### Point defects in crystals that contain boron compared by density of states near the Fermi level and change in volume per atom

This table gathers the density of states near the Fermi level and change in volume per atom of 9 point defects in crystals that contain boron, all computed at the r2SCAN level with VASP 6.6.1.

| crystal | crystal structure | defect | DOS within 0.4 eV of the Fermi level (states/eV per atom) | change in volume (%) |
|---|---|---|---|---|
| MgHfB4 | Pmmm | Cd-doped, cell of 24 atoms | 0.19 | 1.644 |
| ReB2 | P6_3/mmc | S-doped, cell of 24 atoms | 0.15 | 3.124 |
| WB2 | P6_3/mmc | 4.17% N | 0.37 | 0.677 |
| GaBAsP | R3m | Ge-doped, cell of 28 atoms | 0.11 | -0.763 |
| ZrB2 | P6/mmm | Hf-doped, cell of 24 atoms | 0.09 | -0.528 |
| YB2C2 | P4/mbm | Cl-doped, cell of 40 atoms | 0.14 | 4.355 |
| B4AsN3 | Pmm2 | 25% Ge | 0.10 | 49.291 |
| NbB2 | P6/mmm | Ti-doped, cell of 24 atoms | 0.31 | -0.888 |
| B13C2 | R-3m | 1.92% N | 0.14 | -0.744 |

In this table, the density of states near the Fermi level and the change in volume per atom show no clear relation to each other. Among these crystals, WB2 with 4.17% N has the highest density of states near the Fermi level, at 0.37 states/eV per atom, and Hf-doped ZrB2 the lowest, at 0.09 states/eV per atom.